### The densities of crystals of space group Pmmm

Using PET-OMat-S in UPET, we calculated the densities of 9 crystals of space group Pmmm, and the results are collected in the table below. The figure for mean atomic mass is no product of the calculations: the formula fixes it.

```
crystal     mean atomic mass (u)  density (g/cm³)
YGa3N4                     44.26            6.563
Mn2HgGe                    95.77           10.081
ZrTaSi2                    82.09            8.050
Si3GeO8                    23.74            4.657
SrCaTiMnO6                 32.65            4.679
Ni2PdPt                   104.72           13.121
VMnB4                      24.85            5.344
ZrHfTi2O8                  41.12            5.763
TiGe3O8                    32.81            5.433
```

Ni2PdPt has the highest density in the table, 13.121 g/cm³, and Si3GeO8 the lowest density, 4.657 g/cm³. Where the density is higher, the mean atomic mass is usually higher as well. One pair that breaks the pattern is VMnB4 and SrCaTiMnO6. Although VMnB4 has a higher density (5.344 g/cm³, compared with 4.679 g/cm³ for SrCaTiMnO6), its mean atomic mass is lower (24.85 u, compared with 32.65 u). The volume per atom explains why SrCaTiMnO6 falls behind VMnB4 on density despite its heavier atoms. At 11.59 Å³ against 7.72 Å³, the extra room more than offsets the extra mass. A mean density of 5.133 g/cm³ for the 4 crystals that contain oxygen compares with 8.632 g/cm³ for all the others.